For 9 crystals of space group Cm, the Poisson's ratio, transverse speed of sound, density and maximum zone-centre phonon frequency without LO shift were calculated with MACE-MPA-0 using MACE, and the results are given below.

```
crystal     Poisson's ratio  transverse speed of sound (km/s)  density (g/cm³)  max. phonon at Γ, no LO shift (cm⁻¹)
Ge3Pb                0.3503                              1.59             6.42                                251.79
ZnHgSe2              0.3404                              1.61             6.49                                191.55
GeSnS2               0.3196                              1.77             4.56                                245.13
Zr2Sn2SeS7           0.2605                              2.26             4.06                                306.61
Al5CoPt              0.3474                              2.51             6.37                                360.16
Si4GeSn              0.2977                              2.85             3.40                                414.76
Al2Ga4P3N3           0.2997                              3.21             4.15                                583.02
Si7Ge5               0.2630                              3.51             3.60                                399.40
Sc3Ga2InN6           0.2734                              4.19             5.91                                589.10
```

The Poisson's ratio and the density largely increase together: the higher the density, the higher the Poisson's ratio in most cases. One deviation is found for Zr2Sn2SeS7 and Si4GeSn. The density is 4.06 g/cm³ for Zr2Sn2SeS7 and 3.40 g/cm³ for Si4GeSn, while the Poisson's ratio is 0.2605 and 0.2977, so the Poisson's ratio of Zr2Sn2SeS7 is lower despite its higher density. At the upper end of the range of Poisson's ratio lies Ge3Pb with 0.3503. At the lower end lies Zr2Sn2SeS7 with 0.2605.